The table below lists the calculated electron affinity and mean nearest-neighbour distance of 12 films that contain niobium. All values were obtained with PBE in Quantum ESPRESSO 7.5.

```
crystal	crystal structure	film	electron affinity (eV)	mean nearest-neighbour distance (Å)
NaNbO2(11-20)	P6_3/mmc	7.4 Å	2.551	2.103
NbN(110)	I4_1md	7.2 Å	2.694	2.140
Nb3N5(001)	Cmcm	10.3 Å	3.863	1.947
Nb2AsP(010)	Pc	14.5 Å	3.998	2.535
TaNbO5(100)	Pmn2_1	7.7 Å	4.013	1.867
NbSiC2(11-20)	R3m	6.4 Å	4.048	1.896
ScNbO4(001)	I4_1/a	10.6 Å	4.293	1.922
NbSi2BiO8(100)	I-4m2	10.3 Å	4.774	1.735
NbVO5(100)	Pmn2_1	5.6 Å	5.069	1.734
NbBO4(110)	I4_1/amd	8.9 Å	5.224	1.575
NbCrO4(110)	I4_1md	7.0 Å	5.293	1.906
NbMnO4(100)	I-4m2	3.9 Å	5.523	1.863
```

Crystals with a larger electron affinity tend to have a smaller mean nearest-neighbour distance. An exception is NbCrO4(110): its electron affinity is larger than that of NbSi2BiO8(100) (5.293 eV against 4.774 eV), yet its mean nearest-neighbour distance is larger (1.906 Å against 1.735 Å).

Of all the entries, NbMnO4(100) reaches the largest electron affinity, 5.523 eV, whereas NaNbO2(11-20) shows the smallest, 2.551 eV. With an almost equal electron affinity, 3.998 eV for Nb2AsP(010) and 4.013 eV for TaNbO5(100), the two crystals still differ clearly in their mean nearest-neighbour distance: 2.535 Å against 1.867 Å.